Here we have 7 crystals that contain sulfur, and for each one the Poisson's ratio, transverse speed of sound and shear modulus were calculated with PBEsol, using the unnamed code.

| crystal | Poisson's ratio | transverse speed of sound (km/s) | shear modulus (GPa) |
|---|---|---|---|
| MgCu2SiSe2S2 (Fmm2) | 0.340 | 2.5 | 27 |
| Mg2Zn2CdS5 (I-4m2) | 0.344 | 2.6 | 23 |
| ZnHgSeS (Pmm2) | 0.349 | 1.8 | 21 |
| Mg3Zn2CdSe3S3 (P31m) | 0.351 | 2.2 | 19 |
| In2SeS (P4/nmm) | 0.357 | 1.8 | 20 |
| Mg4TeSe2S (P3m1) | 0.362 | 2.1 | 14 |
| ZnCd2Hg2S5 (Cm) | 0.363 | 1.8 | 19 |

Of all the crystals here, the shear modulus is highest for MgCu2SiSe2S2 (27 GPa) and lowest for Mg4TeSe2S (14 GPa). On the whole, the higher the shear modulus, the lower the Poisson's ratio, as a rule rather than without fail. Compare In2SeS with Mg3Zn2CdSe3S3. The shear modulus is higher for In2SeS (20 GPa against 19 GPa), but the Poisson's ratio of In2SeS is higher (0.357 against 0.351).